## Calculated formation energy and elastic constant C12 for crystals of two elements

The table below gives the formation energy and elastic constant C12 of 17 crystals of two elements, calculated with SCAN in VASP.

\begin{tabular}{lrrr}
\hline
crystal & structure & formation energy (eV/atom) & C12 (GPa) \\
\hline
InN & rock salt & 0.08 & 141 \\
TiNb & CsCl type & 0.07 & 125 \\
SiGe & zinc blende & 0.03 & 54 \\
GaAu3 & Cu3Au type & -0.03 & 143 \\
SnSe & rock salt & -0.37 & 12 \\
CoSi2 & fluorite & -0.42 & 168 \\
MgAu3 & Cu3Au type & -0.48 & 125 \\
InSe & rock salt & -0.49 & 59 \\
InS & rock salt & -0.52 & 62 \\
AlAs & wurtzite & -0.59 & 52 \\
AlAs & zinc blende & -0.60 & 56 \\
CaPd & CsCl type & -0.69 & 62 \\
CdSe & wurtzite & -0.69 & 209 \\
TaN & rock salt & -0.90 & 155 \\
AlPd & CsCl type & -1.05 & 152 \\
HfN & rock salt & -1.96 & 119 \\
ZrN & rock salt & -2.00 & 118 \\
\hline
\end{tabular}

The highest elastic constant C12 in the table belongs to CdSe, at 209 GPa, and the lowest to SnSe, at 12 GPa. No clear trend links the elastic constant C12 to the formation energy in the data shown.